## Computed band gap and ionisation energy for a set of films that contain silicon

The table lists the band gap and ionisation energy of 12 films that contain silicon, calculated with HSEsol in VASP. The crystal structures used here had been relaxed beforehand with PBEsol.

| crystal | crystal structure | film | band gap (eV) | ionisation energy (eV) |
|---|---|---|---|---|
| Si5Sn(11-20) | P3m1 | 4.0 Å, H-capped | 2.74 | 5.541 |
| SiS2(110) | I-42d | 11.7 Å | 3.42 | 7.497 |
| SiO2(100) | rutile | 8.4 Å | 6.61 | 10.093 |
| SiGeSn(100) | C2/m | 6.2 Å, H-capped | 1.70 | 5.127 |
| SiGe(110) | zinc blende | 3.9 Å, H-capped | 2.85 | 5.468 |
| TiSiC2(11-20) | P3m1 | 4.9 Å | 1.20 | 4.686 |
| MgSiAs2(110) | I-42d | 8.4 Å | 1.49 | 5.673 |
| LaNbSi2O8(100) | I-4m2 | 6.9 Å | 4.05 | 8.367 |
| Si2N2O(010) | Cmc2_1 | 11.0 Å | 4.56 | 7.575 |
| Si2Ge3Sn(010) | Imm2 | 6.1 Å, H-capped | 1.57 | 4.684 |
| SiGeN2O(010) | Cm | 4.5 Å | 2.01 | 7.144 |
| Si3Sn(11-20) | R3m | 6.1 Å, H-capped | 2.04 | 5.245 |

For most crystals in the table, a larger band gap is accompanied by a higher ionisation energy. An exception to this tendency is SiGe(110): its band gap is larger than that of SiGeN2O(010) (2.85 eV against 2.01 eV), yet its ionisation energy is lower (5.468 eV against 7.144 eV).